**Calculated Debye temperature and Poisson's ratio of crystals of space group Pm**

We calculated the Debye temperature and Poisson's ratio of 11 crystals of space group Pm with PET-OMat-S in UPET 0.3.1. The table collects the results.

| crystal | elastic Debye temperature (K) | Poisson's ratio |
|---|---|---|
| Zn7CdTe4Se2S2 | 234 | 0.2997 |
| Hf3Ti2WN6 | 510 | 0.2859 |
| Y2Sc5InN8 | 684 | 0.2195 |
| HfTaW2Si4 | 387 | 0.2911 |
| NiPdPt2Ge4 | 271 | 0.3437 |
| AlGaAsN | 399 | 0.2538 |
| CoPtSiGe | 359 | 0.3111 |
| Mg2Zn2Cd4Te5Se3 | 186 | 0.3259 |
| MnFe2CoB4 | 758 | 0.2551 |
| Hf4Ti3IrSi8 | 398 | 0.2865 |
| ZrHfTi2Si4 | 503 | 0.2406 |

As a tendency, a lower Debye temperature is found together with a higher Poisson's ratio. Hf3Ti2WN6 runs against this tendency: its Poisson's ratio is higher than that of AlGaAsN (0.2859 vs. 0.2538), but its Debye temperature is higher (510 K vs. 399 K). The same holds for MnFe2CoB4 and ZrHfTi2Si4: although the Poisson's ratio of MnFe2CoB4 (0.2551) is higher than that of ZrHfTi2Si4 (0.2406), the Debye temperature of MnFe2CoB4 (758 K) is higher than that of ZrHfTi2Si4 (503 K).